In this example we consider 15 point defects in crystals that contain silicon. For each of them the defect formation energy and maximum shift of a host atom were calculated at the MACE-MPA-0 level using MACE, and the results are collected in the following table.

```
crystal,crystal structure,defect,defect formation energy (eV),max. shift of a host atom (Å)
Al2SiO5,P-1,"O vacancy (site 3 of 10), cell of 31 atoms",6.286,0.2
SiGe,R3m,"Ge vacancy (site 2 of 5), cell of 29 atoms",1.953,2.1
SiC,P6_3mc,"Si-on-C antisite (site 2 of 2), cell of 32 atoms",4.013,0.3
SnSiO4,P-42_1m,"O vacancy (3-fold site), cell of 23 atoms",4.264,0.6
MgSi2,R-3m,"Mg interstitial, cell of 49 atoms",1.218,0.6
SiGeSn2O8,Cmmm,"Sn vacancy, cell of 23 atoms",9.111,0.4
Si3Ge,R3m,"Ge interstitial, +1% biaxial strain in the (0001) plane, cell of 53 atoms",2.990,0.1
Ti3Co3SiGe2,P-6,"Co vacancy, cell of 26 atoms",1.607,0.2
NiPt3Si4,I4mm,"Pt vacancy (10-fold site), cell of 31 atoms",2.058,0.3
Si2Ge,C2/m,"Ge-on-Si antisite (site 4 of 4), cell of 24 atoms",0.058,0.0
Si4Ge3,R3m,"Si vacancy (site 5 of 8), cell of 41 atoms",2.769,1.8
ZrCo2Si2,I4/mmm,"Co-on-Si antisite, cell of 25 atoms",2.046,0.0
Si6Ge3Sn2C,P1,"C-on-Si antisite (site 5 of 6), cell of 36 atoms",2.130,0.4
W2MoSi6,Fmmm,"H interstitial, cell of 28 atoms",1.198,0.2
SiSn3C4,P-43m,"Si vacancy, cell of 31 atoms",5.560,0.4
```

Among these crystals, the defect formation energy is highest for the Sn vacancy in SiGeSn2O8 and lowest for the Ge-on-Si antisite in Si2Ge, with values of 9.111 eV and 0.058 eV respectively. For the crystals listed, defect formation energy and maximum shift of a host atom appear to be unrelated.